### Table of net spin moments per atom for crystals of space group R-3m that contain fluorine

This table holds calculated values, not measured ones: the net spin moments per atom of 16 crystals of space group R-3m that contain fluorine, obtained with r2SCAN in VASP. Before these calculations, I relaxed the crystal structures with PBE+U. Unlike the other columns, the mean atomic mass follows from the formula alone.

```
crystal      net moment per atom (μB)  mean atomic mass (u)
Tl5CoF8                         0.000                    88
FeAg5F8                         0.357                    53
Cs4BaFe3F12                     0.200                    53
Cs2RbFe3F9                      0.265                    46
Cs2Mn3AgF12                     0.666                    43
Cs2ZrCo3F12                     0.167                    42
Rb2Fe3SnF12                     0.222                    38
Rb2Mn3SnF12                     0.278                    38
CsK2Ni3F9                       0.133                    37
Rb2ZrCo3F12                     0.167                    37
Rb4Mg3MnF12                     0.250                    35
K2Ni3SnF12                      0.111                    33
K2ZrCo3F12                      0.167                    32
K2ZrFe3F12                      0.222                    31
K2TiCo3F12                      0.500                    29
K2LiVF6                         0.000                    25
```

The mean atomic mass and the net spin moment per atom do not appear to be related in any clear way here. The mean net spin moment per atom is 0.398 μB for the 3 crystals that contain manganese and 0.193 μB for all other crystals here.